The transverse speed of sound, mean nearest-neighbour distance and elastic constant C33 of 14 crystals of three elements were computed with MACE, using MACE-MPA-0, and are shown in the following table.

| crystal | structure | transverse speed of sound (km/s) | mean nearest-neighbour distance (Å) | C33 (GPa) |
|---|---|---|---|---|
| Al4InN5 | R-3m | 5.4 | 2.0824 | 531.6 |
| YAl3O6 | R3 | 4.7 | 1.9204 | 294.1 |
| Co4Ni3Cu | P-4m2 | 3.4 | 2.4860 | 300.3 |
| AlNiRu | P3m1 | 3.3 | 2.4990 | 365.3 |
| Sc3In2N5 | R3m | 3.0 | 2.1353 | 182.8 |
| CeAsO4 | I4_1/a | 2.7 | 1.8583 | 151.1 |
| FeCoPd | P-3m1 | 2.6 | 2.5743 | 292.9 |
| In5SbP4 | I-4 | 2.3 | 2.6088 | 82.8 |
| MgCdS2 | P-3m1 | 2.3 | 2.6715 | 168.2 |
| MgSnSe2 | P4/mmm | 2.1 | 2.9056 | 89.4 |
| Ni4WMo3 | P-6m2 | 2.0 | 2.6291 | 409.2 |
| Li6NiPb2 | P-62m | 1.6 | 2.7407 | 50.3 |
| BeHg2Te3 | P3m1 | 1.5 | 2.6652 | 83.2 |
| TlAgSe2 | P3m1 | 1.1 | 2.6531 | 64.8 |

The mean nearest-neighbour distance ranges from 1.8583 Å for CeAsO4 to 2.9056 Å for MgSnSe2. Crystals with a higher transverse speed of sound mostly have a smaller mean nearest-neighbour distance. One exception is MgSnSe2. Its transverse speed of sound is higher than that of TlAgSe2 (2.1 km/s against 1.1 km/s), and still its mean nearest-neighbour distance, at 2.9056 Å, is larger than that of TlAgSe2, at 2.6531 Å. We also find the tendency broken for Co4Ni3Cu relative to CeAsO4. Even though the transverse speed of sound of Co4Ni3Cu is higher (3.4 km/s, against 2.7 km/s for CeAsO4), the computed mean nearest-neighbour distance of Co4Ni3Cu, 2.4860 Å, is larger than the 1.8583 Å obtained for CeAsO4.